The table below lists the maximum gap near the Fermi level and defect formation energy of 14 point defects in crystals that contain silicon, calculated with PBEsol in GPAW 26.7.0.

| crystal | crystal structure | defect | max. gap near the Fermi level (eV) | defect formation energy (eV) |
|---|---|---|---|---|
| Si3Ge | Cm | H interstitial, cell of 25 atoms | 0.325 | 1.381 |
| HfSi2GeO8 | Pmm2 | Ge-on-Si antisite (site 2 of 4), cell of 24 atoms | 2.682 | 3.221 |
| ZnSiO3 | C2/m | O vacancy (site 2 of 3), cell of 29 atoms | 3.226 | 5.050 |
| SiGeO4 | Pmmm | O vacancy (next to 1 Ge and 2 Si), cell of 35 atoms | 3.046 | 4.663 |
| SiSnC2 | P3m1 | C vacancy (next to 1 Si and 3 Sn), cell of 35 atoms | 0.753 | 1.025 |
| SiC | P6_3mc | C-on-Si antisite (site 1 of 3), cell of 48 atoms | 1.381 | 3.259 |
| Si5GeN8 | Pm | Ge-on-Si antisite (site 2 of 5), cell of 28 atoms | 3.916 | 2.612 |
| Si5GeC6 | P3m1 | C-on-Ge antisite, cell of 48 atoms | 1.330 | 2.130 |
| SiGe | R-3m | Si-on-Ge antisite, cell of 64 atoms | 0.339 | 0.018 |
| Si2Ge | P3m1 | Li interstitial, cell of 25 atoms | 0.478 | 0.250 |
| SiGeSn2C4 | P-4m2 | Ge-on-Si antisite, cell of 32 atoms | 1.195 | 1.069 |
| Si3SnC4 | Cm | Sn-on-Si antisite (site 1 of 3), cell of 32 atoms | 1.916 | 2.353 |
| Si4SnC5 | R3m | Sn-on-Si antisite (site 1 of 4), cell of 40 atoms | 0.680 | 2.403 |
| Y2SiGeO7 | Cm | O vacancy (site 4 of 5), cell of 32 atoms | 3.639 | 3.957 |

On the whole, the maximum gap near the Fermi level follows the defect formation energy. Where the defect formation energy is higher, the maximum gap near the Fermi level is usually larger too. Among the crystals that break the pattern are the O vacancy in SiGeO4 and the Ge-on-Si antisite in Si5GeN8, where a higher defect formation energy for the O vacancy in SiGeO4 (4.663 eV against 2.612 eV) goes with a smaller maximum gap near the Fermi level (3.046 eV against 3.916 eV). A similar exception holds for the H interstitial in Si3Ge compared with the C vacancy in SiSnC2: with 1.381 eV against 1.025 eV, the H interstitial in Si3Ge has the higher defect formation energy, but its maximum gap near the Fermi level is smaller, at 0.325 eV as opposed to 0.753 eV for the C vacancy in SiSnC2. A mean maximum gap near the Fermi level of 3.148 eV is found for the 4 crystals that contain oxygen, compared with 1.231 eV for all other entries.

All defects are treated as neutral, with energies given for atoms exchanged with the pure elements.